The table lists elastic constant C11 and elastic constant C33 for 8 crystals of two elements. All values were calculated with MACE-MPA-0 in MACE.

| crystal | structure | C11 (GPa) | C33 (GPa) |
|---|---|---|---|
| SiGe | I-4m2 | 149 | 120.02 |
| NbRe2 | CdI2 type | 321 | 237.13 |
| Si3Sn | P3m1 | 111 | 149.14 |
| Zr3C | R-3c | 175 | 202.73 |
| ErP2 | P6/mmm | 96 | 228.30 |
| ZrS | WC type | 298 | 306.50 |
| W4C3 | R-3m | 450 | 490.05 |
| TaI4 | P4/mcc | 9 | 84.96 |

Crystals with a higher elastic constant C33 mostly have a higher elastic constant C11 as well. The rule has exceptions. Compare ErP2 with SiGe. The elastic constant C33 of ErP2 is higher: 228.30 GPa against 120.02 GPa. The elastic constant C11 of ErP2 is lower: 96 GPa against 149 GPa.